This report covers 16 films that contain zinc. Their mean nearest-neighbour distance and minimum direct gap were obtained from r2SCAN calculations carried out with VASP 6.6.1.

```
crystal	crystal structure	film	mean nearest-neighbour distance (Å)	minimum direct gap (eV)
ZnSi2SnO6(001)	C2/c	7.7 Å	1.692	3.258
ZnSiN2(11-20)	P3m1	7.6 Å	1.760	1.406
ZnCdO2(11-20)	P3m1	6.8 Å	1.971	1.210
CaZnF4(001)	I4_1/a	8.2 Å	1.978	5.800
Zn3SO2(110)	Cmc2_1	15.3 Å	2.015	2.102
ZnSiP2(110)	I-42d	9.5 Å	2.245	1.336
MgZnSeS(11-20)	P3m1	8.0 Å	2.367	3.183
ZnSe(110)	zinc blende	10.0 Å	2.412	2.320
ZnCdSe2(11-20)	R3m	4.1 Å	2.430	2.532
ZnHgSe2(11-20)	R3m	8.3 Å	2.468	1.413
Zn3Te2Se(11-20)	P3m1	6.4 Å	2.503	2.268
ZnBeHgTe3(010)	Cm	8.5 Å	2.513	1.950
ZnHgTeSe(11-20)	P3m1	12.9 Å	2.528	0.979
MgZnTe2(11-20)	R3m	6.6 Å	2.643	2.459
Mg3ZnCd2Te6(010)	Cm	20.4 Å	2.729	2.130
ZnCd4Te5(11-20)	R3m	9.1 Å	2.738	1.905
```

Among these crystals, ZnSi2SnO6(001) has the smallest mean nearest-neighbour distance, 1.692 Å, while ZnCd4Te5(11-20) has the largest mean nearest-neighbour distance, 2.738 Å. Taken side by side, the minimum direct gap and the mean nearest-neighbour distance of these crystals scatter without a clear pattern. ZnSiN2(11-20) and ZnHgSe2(11-20) have almost the same minimum direct gap, 1.406 eV and 1.413 eV, but their mean nearest-neighbour distance differs clearly, 1.760 Å against 2.468 Å.